### Mean nearest-neighbour distance and surface energy of films with (11-20) faces that contain ruthenium

For 11 films with (11-20) faces that contain ruthenium, mean nearest-neighbour distance and surface energy were calculated with MACE-MPA-0, using MACE 0.3.16. The results are tabulated below.

```
crystal	crystal structure	film	mean nearest-neighbour distance (Å)	surface energy (J/m²)
RhRu(11-20)	R-3m	5.4 Å	2.585	2.6
CoNiRu(11-20)	P3m1	3.8 Å	2.401	2.4
PdRuSi4(11-20)	R-3m	6.1 Å	2.434	1.1
NiRu2(11-20)	P-3m1	6.6 Å	2.519	2.5
Al4CuRu(11-20)	R-3m	4.1 Å	2.481	1.2
NiRu(11-20)	R-3m	6.6 Å	2.524	2.5
BaRu2O6(11-20)	P-31m	7.9 Å	1.958	0.6
TaRu(11-20)	R-3m	7.3 Å	2.623	2.3
IrRu(11-20)	WC type	8.1 Å	2.627	3.1
ZrRuN2(11-20)	R-3m	9.9 Å	2.097	1.4
RuBiO3(11-20)	R3c	11.6 Å	2.081	0.9
```

Crystals with a higher surface energy mostly have a larger mean nearest-neighbour distance as well. Compare NiRu2(11-20) and TaRu(11-20): surface energy is 2.5 J/m² and 2.3 J/m², mean nearest-neighbour distance is 2.519 Å and 2.623 Å. So NiRu2(11-20) has the higher surface energy but the smaller mean nearest-neighbour distance. Likewise, CoNiRu(11-20) does not follow the tendency when set against Al4CuRu(11-20). Its surface energy is higher (2.4 J/m² compared with 1.2 J/m²), and still its mean nearest-neighbour distance is smaller (2.401 Å compared with 2.481 Å). Mean nearest-neighbour distance ranges from 1.958 Å for BaRu2O6(11-20) to 2.627 Å for IrRu(11-20).